Calculations with GFN1-xTB, carried out in tblite, provide the maximum shift of a host atom, maximum gap near the Fermi level and outward shift of the neighbours of the 6 point defects in crystals that contain germanium listed in the table below.

| crystal | crystal structure | defect | max. shift of a host atom (Å) | max. gap near the Fermi level (eV) | mean outward shift of neighbours (Å) |
|---|---|---|---|---|---|
| Si3Ge2C5 | R3m | C vacancy (site 2 of 5), cell of 39 atoms | 0.399 | 0.8 | 0.251 |
| SiGe | P3m1 | Ge-on-Si antisite (next to 1 Ge and 3 Si), cell of 24 atoms | 0.045 | 0.2 | 0.044 |
| Si5Ge3 | C2/c | Ge-on-Si antisite (site 3 of 3), cell of 32 atoms | 0.043 | 0.3 | 0.041 |
| SiGe3 | Cm | Si-on-Ge antisite (site 8 of 9), cell of 36 atoms | 0.028 | 0.3 | -0.027 |
| Si2GeC3 | P3m1 | C vacancy (next to 3 Ge and 1 Si), cell of 23 atoms | 0.068 | 0.4 | -0.050 |
| GeC7 | P-43m | C-on-Ge antisite, cell of 64 atoms | 0.250 | 4.5 | -0.250 |

Among these crystals, the maximum gap near the Fermi level is largest for the C-on-Ge antisite in GeC7 (4.5 eV) and smallest for the Ge-on-Si antisite in SiGe (0.2 eV). On the whole, the maximum gap near the Fermi level is larger where the maximum shift of a host atom is larger. The Ge-on-Si antisite in SiGe departs from this tendency: its maximum shift of a host atom is larger than that of the Si-on-Ge antisite in SiGe3 (0.045 Å against 0.028 Å), yet its maximum gap near the Fermi level is smaller (0.2 eV against 0.3 eV). A mean maximum gap near the Fermi level of 1.9 eV is found for the 3 crystals that contain carbon, compared with 0.3 eV for the rest of the table.